A survey of minimum direct gap and electron affinity in films with (100) faces

Using SIESTA with BLYP, the minimum direct gap and electron affinity were calculated for 7 films with (100) faces, and the results are gathered in the table. Before these calculations, all structures were relaxed with PBEsol.

| crystal | crystal structure | film | minimum direct gap (eV) | electron affinity (eV) |
|---|---|---|---|---|
| Al3As2P(100) | I-4m2 | 4.0 Å | 2.31 | 3.1 |
| BaCdPF(100) | P4/nmm | 8.6 Å | 1.36 | 1.8 |
| NbGaO4(100) | I-4m2 | 7.6 Å | 3.13 | 4.0 |
| KCu3S2(100) | C2/m | 19.8 Å | 0.64 | 2.5 |
| NbCoO4(100) | C2/m | 5.8 Å | 0.24 | 6.5 |
| Na5Br2Cl3(100) | C2/m | 13.6 Å | 4.70 | 1.2 |
| GaCuO2(100) | Pna2_1 | 8.0 Å | 0.59 | 4.7 |

- The minimum direct gap and the electron affinity tend to run counter to each other, with a larger minimum direct gap generally accompanied by a smaller electron affinity.
- Not every crystal follows this pattern. Compare NbGaO4(100) and BaCdPF(100), whose minimum direct gap values are 3.13 eV and 1.36 eV, respectively. Although the minimum direct gap of NbGaO4(100) is larger, its electron affinity (4.0 eV) is larger than that of BaCdPF(100) (1.8 eV).
- At one end of the range sits Na5Br2Cl3(100), with a minimum direct gap of 4.70 eV. At the other end is NbCoO4(100), with 0.24 eV.